## Films with (11-20) faces: minimum direct gap, electron affinity and surface energy

The table below lists the minimum direct gap, electron affinity and surface energy of 12 films with (11-20) faces, all calculated with r2SCAN in VASP 6.6.1.

```
crystal          crystal structure    film  minimum direct gap (eV)  electron affinity (eV)  surface energy (J/m²)
Al4GaSb5(11-20)                R3m   6.5 Å                     0.46                   4.811                   0.66
Hg2SeS(11-20)                 P3m1  10.6 Å                     0.81                   4.909                   0.18
In5P3N2(11-20)                 R3m   7.8 Å                     0.93                   4.491                   0.55
K2PtC2(11-20)                P-3m1   5.2 Å                     1.11                   0.351                   0.33
InN(11-20)                wurtzite   3.6 Å                     1.47                   4.294                   1.30
GaAlAs2(11-20)                 R3m  10.0 Å                     1.57                   4.295                   0.79
PbS(11-20)                  P6_3mc   8.2 Å                     1.74                   3.338                   0.32
AlGa4As5(11-20)                R3m   8.0 Å                     1.75                   3.971                   0.74
MgCdS2(11-20)                  R3m   4.1 Å                     3.27                   3.384                   0.48
LiTaO3(11-20)                  R3c   7.8 Å                     3.58                   3.753                   1.56
YAlO3(11-20)                  R-3c  10.5 Å                     4.74                   2.056                   1.53
KClO3(11-20)                   R3m  11.4 Å                     5.86                   0.880                   0.18
```

The largest minimum direct gap belongs to KClO3(11-20) (5.86 eV), the smallest minimum direct gap to Al4GaSb5(11-20) (0.46 eV). Crystals with a larger minimum direct gap tend to have a smaller electron affinity, though this is not a strict rule.

Compare LiTaO3(11-20) with K2PtC2(11-20). Although LiTaO3(11-20) has a larger minimum direct gap (3.58 eV versus 1.11 eV), its electron affinity is larger (3.753 eV versus 0.351 eV). If we split the table into the 3 crystals that contain oxygen and the rest, the mean minimum direct gap comes out at 4.73 eV and 1.46 eV respectively.